### Calculated density, lattice parameter a and formation energy of crystals of space group P-4m2 that contain arsenic

This table gives the density, lattice parameter a and formation energy of 7 crystals of space group P-4m2 that contain arsenic. The values come from SCAN calculations run in VASP 6.6.1.

```
crystal   density (g/cm³)  a (Å)  formation energy (eV/atom)
B2AsN                 4.8  2.985                        0.00
B2SbAs                5.7  3.545                        0.21
B2BiAs                7.5  3.613                        0.50
Ga3InAs4              5.4  4.078                       -0.35
Ga2SbAs               5.4  4.180                       -0.23
Al2SbAs               4.0  4.186                       -0.37
In2SbAs               5.6  4.451                       -0.23
```

The formation energy ranges from -0.37 eV/atom for Al2SbAs to 0.50 eV/atom for B2BiAs. Crystals with a higher formation energy mostly have a higher density as well. This is a tendency, and exceptions occur. B2AsN and Ga3InAs4 form an exception. The formation energy of B2AsN is 0.00 eV/atom, against -0.35 eV/atom for Ga3InAs4. The density of B2AsN is 4.8 g/cm³, which is lower than the 5.4 g/cm³ of Ga3InAs4. The 3 crystals that contain boron have a mean formation energy of 0.24 eV/atom. The other crystals have a mean of -0.29 eV/atom.